**Band gaps of crystals that contain oxygen**

Listed are 8 crystals that contain oxygen and their band gaps. The calculations used DSH and were carried out in VASP. The structures come from an earlier relaxation with HSE06. The mean atomic mass is not a calculated result. It follows from the chemical formula.

| crystal | structure | mean atomic mass (u) | band gap (eV) |
|---|---|---|---|
| SiO2 | C222_1 | 20 | 10.623 |
| Ca2SiO4 | I4/mmm | 25 | 7.811 |
| LaAlO3 | R-3c | 43 | 6.457 |
| SrCaO2 | P-3m1 | 40 | 6.261 |
| SiGe2SnO8 | Immm | 35 | 5.596 |
| BaSrO2 | P-3m1 | 64 | 5.453 |
| In2O3 | R-3c | 56 | 3.533 |
| GaAgO2 | R-3m | 52 | 2.494 |

SiO2 has the largest band gap in the table, 10.623 eV. The smallest band gap belongs to GaAgO2, at 2.494 eV. As a rule here, the band gap is smaller in crystals whose mean atomic mass is higher. LaAlO3 and SiGe2SnO8 go against this. Although LaAlO3 has the higher mean atomic mass of the two (43 u and 35 u), its band gap of 6.457 eV is larger than the 5.596 eV of SiGe2SnO8. Crystals that contain silicon, 3 in all, average 8.010 eV in band gap, against 4.840 eV for the rest.